I've put the formation energy and density of 9 crystals that contain barium into the table below. The figures come from AM05 calculations run in Quantum ESPRESSO 7.5.

| crystal | formation energy (eV/atom) | density (g/cm³) |
|---|---|---|
| BaTiSe3 (P4mm) | −1.42 | 5.6 |
| BaAg2O2 (P-3m1) | −0.89 | 7.6 |
| BaTiO3 (P4mm) | −3.10 | 6.0 |
| BaSrPb2O6 (Imm2) | −1.69 | 7.9 |
| BaAg2S2 (P-3m1) | −0.84 | 6.0 |
| BaCaLi2Bi2 (P-3m1) | −0.84 | 5.9 |
| BaCu2S2 (I4/mmm) | −0.91 | 5.9 |
| BaTiS3 (P4mm) | −1.61 | 4.3 |
| BaLiBi (P-6m2) | −0.78 | 5.9 |

The formation energy is highest for BaLiBi, at −0.78 eV/atom, and lowest for BaTiO3, at −3.10 eV/atom. Comparing formation energy with density across these crystals, I find no recognisable pattern.